## Current results on volume per atom and band gap for crystals of space group R3m

The table below lists the volume per atom and band gap I have calculated so far for 16 crystals of space group R3m, using TPSS in VASP 6.6.1. The column of mean atomic mass is derived from the formula of each crystal rather than calculated.

| crystal | mean atomic mass (u) | volume per atom (Å³) | band gap (eV) |
|---|---|---|---|
| AlBN2 | 16.5 | 8.30 | 3.179 |
| BaTiO3 | 46.6 | 12.87 | 1.927 |
| SiC | 20.0 | 10.39 | 1.925 |
| GeC | 42.3 | 12.36 | 1.886 |
| MgCd4Se5 | 86.9 | 29.13 | 0.948 |
| GaInP2 | 61.6 | 23.42 | 0.707 |
| AlBAs2 | 46.9 | 18.57 | 0.595 |
| SnC | 65.4 | 16.42 | 0.575 |
| Zn2TeS | 72.6 | 24.05 | 0.489 |
| Si3Sn | 50.7 | 23.80 | 0.182 |
| ZnHgTeSe | 118.1 | 29.50 | 0.000 |
| Al3InSb3N | 71.9 | 24.74 | 0.000 |
| Ti2NbVN4 | 37.0 | 9.66 | 0.000 |
| B2SbN | 39.3 | 12.16 | 0.000 |
| CdHgTeS | 118.2 | 31.44 | 0.000 |
| ZrVCN | 42.0 | 10.67 | 0.000 |

- As far as I can see, the mean atomic mass tends to follow the volume per atom: where the volume per atom is larger, the mean atomic mass is usually higher too.
- I note an exception in Si3Sn compared with SnC: its volume per atom is larger (23.80 Å³ versus 16.42 Å³), while its mean atomic mass is lower (50.7 u versus 65.4 u).
- Replacing one element by the members below it in its group raises the volume per atom at every step: SiC 10.39 Å³, GeC 12.36 Å³, SnC 16.42 Å³.

Some of these crystals exist only on paper, and calculations of this kind cannot show whether each of them can be made.